# Calculated volume per atom and minimum direct gap for crystals that contain lutetium

The table lists 6 crystals that contain lutetium with their volume per atom and minimum direct gap. Every value comes from my PW91 calculations in SIESTA.

```
crystal            volume per atom (Å³)  minimum direct gap (eV)
LuSc2BiO6 (R32)                    13.0                     1.68
LuVO4 (I4_1/a)                     11.6                     2.47
Lu2YAlO6 (R32)                     13.7                     2.77
Lu2O3 (Ia-3)                       14.3                     3.57
Lu2O3 (P-3m1)                      13.0                     3.69
LiLuO2 (I4_1/amd)                  12.2                     3.95
```

Volume per atom and minimum direct gap don't seem to be connected here in any obvious way. The minimum direct gap ranges from 1.68 eV for LuSc2BiO6 up to 3.95 eV for LiLuO2.